## Table of mean nearest-neighbour distance, density and minimum direct gap for crystals that contain titanium

Quantum ESPRESSO 7.5 was used to calculate the mean nearest-neighbour distance, density and minimum direct gap of 7 crystals that contain titanium with WC, and the results were entered in the table. The column of mean atomic masses was obtained from the formulas, not from the calculations.

<table>
<tr><th>crystal</th><th>structure</th><th>mean atomic mass (u)</th><th>mean nearest-neighbour distance (Å)</th><th>density (g/cm³)</th><th>minimum direct gap (eV)</th></tr>
<tr><td>BaTiO3</td><td>R3m</td><td>47</td><td>2.063</td><td>6.0</td><td>2.62</td></tr>
<tr><td>TiCoSb</td><td>half-Heusler</td><td>76</td><td>2.519</td><td>7.7</td><td>1.80</td></tr>
<tr><td>ZrTiO4</td><td>I-4m2</td><td>34</td><td>1.981</td><td>4.4</td><td>2.54</td></tr>
<tr><td>TiSnO3</td><td>cubic perovskite</td><td>43</td><td>2.114</td><td>6.0</td><td>1.07</td></tr>
<tr><td>TiSiC2</td><td>R3m</td><td>25</td><td>1.930</td><td>3.6</td><td>1.36</td></tr>
<tr><td>Ba2TiSnO6</td><td>P4/mmm</td><td>54</td><td>2.163</td><td>6.7</td><td>2.12</td></tr>
<tr><td>TiGe2SnO6</td><td>P4mm</td><td>41</td><td>1.975</td><td>5.3</td><td>2.43</td></tr>
</table>

Crystals with a higher mean atomic mass tended to have a higher density as well. The density of each crystal followed from its mean atomic mass in u divided by its volume per atom in Å³, times 1.6605 for a result in g/cm³. Of the crystals listed, TiCoSb had the highest density, 7.7 g/cm³, and TiSiC2 had the lowest density, 3.6 g/cm³.